Here are 12 point defects in crystals that contain indium, each with its maximum shift of a host atom, maximum gap near the Fermi level and outward shift of the neighbours. The numbers come from calculations with r2SCAN+D3(BJ), run in VASP 6.6.1.

```
crystal      crystal structure                                             defect  max. shift of a host atom (Å)  max. gap near the Fermi level (eV)  mean outward shift of neighbours (Å)
InSe                       R3m         Se vacancy (site 2 of 2), cell of 27 atoms                          0.363                               0.854                                 -0.32
Ga7InTe3Se5               P3m1         Te vacancy (site 3 of 3), cell of 47 atoms                          0.452                               0.632                                 -0.43
In4Se3S                   P3m1         Se vacancy (site 1 of 3), cell of 31 atoms                          0.256                               0.639                                 -0.25
Ga2In2Se3S                P3m1                 Se-on-S antisite, cell of 32 atoms                          0.032                               1.136                                  0.03
ZnIn2S4                    R3m                In-on-Zn antisite, cell of 28 atoms                          0.138                               1.263                                  0.10
Ga3InS4                   P3m1          S vacancy (site 4 of 4), cell of 31 atoms                          0.139                               0.624                                 -0.14
GaIn3Se3S                 P3m1                 Se-on-S antisite, cell of 32 atoms                          0.037                               0.908                                  0.03
In2TeSe                    R3m                Se-on-Te antisite, cell of 28 atoms                          0.078                               0.571                                 -0.06
GaInSe2                   P3m1  Ga-on-In antisite (site 3 of 3), cell of 36 atoms                          0.168                               0.957                                 -0.15
Ga3InTe2S2                P3m1   S-on-Te antisite (site 1 of 2), cell of 32 atoms                          0.109                               0.418                                 -0.11
GaInS2                  P6_3mc                Ga-on-In antisite, cell of 32 atoms                          0.173                               1.523                                 -0.15
In2SeS                   P-3m1                 In-on-S antisite, cell of 32 atoms                          0.167                               0.542                                  0.01
```

In most cases, the crystals with the larger outward shift of the neighbours show the smaller maximum shift of a host atom. The tendency does not hold for the In-on-Zn antisite in ZnIn2S4 and the Se-on-Te antisite in In2TeSe. Of the two, the In-on-Zn antisite in ZnIn2S4 has the larger outward shift of the neighbours, at 0.10 Å compared with -0.06 Å. But its maximum shift of a host atom of 0.138 Å is larger than the 0.078 Å of the Se-on-Te antisite in In2TeSe. The outward shift of the neighbours spans a range from -0.43 Å for the Te vacancy in Ga7InTe3Se5 to 0.10 Å for the In-on-Zn antisite in ZnIn2S4. Among the crystals, 8 contain sulfur. Their mean outward shift of the neighbours is -0.06 Å, compared with -0.24 Å for the others.